**Results for the Fermi velocity and density of states near the Fermi level of crystals of space group P3m1**

Calculations with WC in FLEUR gave the Fermi velocity and density of states near the Fermi level for 15 crystals of space group P3m1, which are tabulated below. The crystal structures had been relaxed with PBEsol before these calculations. The column for mean atomic mass followed from the composition alone and did not depend on the calculations.

```
crystal   mean Fermi velocity (×10⁵ m/s)  mean atomic mass (u)  DOS within 0.2 eV of the Fermi level (states/eV per atom)
Ag2AuSn                             11.0                132.85                                                      0.304
CuAgPdBi                             7.6                121.70                                                      0.375
AlCuPt                               6.9                 95.20                                                      0.453
Hg2AsI                               6.6                150.75                                                      0.309
TaNbN                                6.5                 95.95                                                      0.374
Tl2CO                                4.7                109.19                                                      0.211
CoCu                                 4.3                 61.24                                                      0.593
HfMoSi                               4.1                100.84                                                      0.525
TaSiC2                               3.2                 58.26                                                      0.515
CdSnP2                               3.0                 73.27                                                      0.164
MnFeNi                               2.8                 56.49                                                      1.282
NiAg                                 2.5                 83.28                                                      1.112
NiCu                                 2.5                 61.12                                                      1.143
Fe2CoPd                              2.4                 69.26                                                      1.069
TiTeO                                2.0                 63.82                                                      0.665
```

The density of states near the Fermi level ranged from 0.164 states/eV per atom for CdSnP2 to 1.282 states/eV per atom for MnFeNi. Across the table, the density of states near the Fermi level mostly decreased where the mean atomic mass increased. The tendency did not hold for CuAgPdBi compared with CdSnP2: with a higher mean atomic mass (121.70 u against 73.27 u), CuAgPdBi had a higher density of states near the Fermi level, 0.375 states/eV per atom against 0.164 states/eV per atom. NiAg and TaSiC2 also departed from the trend. Although the mean atomic mass of NiAg (83.28 u) was higher than that of TaSiC2 (58.26 u), the density of states near the Fermi level of NiAg was higher, at 1.112 states/eV per atom compared with 0.515 states/eV per atom. For CoCu and NiCu, the mean atomic mass was almost equal (61.24 u against 61.12 u), whereas the density of states near the Fermi level differed clearly (0.593 states/eV per atom against 1.143 states/eV per atom).